Calculated elastic constant C44 and minimum optical phonon frequency of crystals of space group P3m1

In the table that follows, 17 crystals of space group P3m1 are listed together with their elastic constant C44 and minimum optical phonon frequency, as calculated with HSE06 in the unnamed plane-wave code.

```
crystal     C44 (GPa)  min. optical phonon at Γ (cm⁻¹)
HfMoSi2C4         1.7                            64.84
NbGaN2           17.6                           100.29
AlAgS2           22.1                            32.31
ZrCdN2           30.1                            76.65
MgHfN2           34.8                           146.15
ZrCuN2           34.9                            80.14
Al2GaSbAs2       35.4                            53.41
MgZrN2           36.1                           155.87
NbVN2            42.9                           125.76
VMoSi2C4         44.0                            94.84
InNiAuSn         46.5                            98.66
ZrTa2SiC4        50.6                            65.79
WMoN2            55.5                           103.33
HfTa2SiC4        57.1                            65.14
GaB2SbAs2        66.3                            70.95
Ta2NbSiC4        67.2                            71.01
AlWN2            81.2                           177.13
```

No clear relation between the minimum optical phonon frequency and the elastic constant C44 can be discerned in this table. The elastic constant C44 ranges from 1.7 GPa for HfMoSi2C4 to 81.2 GPa for AlWN2.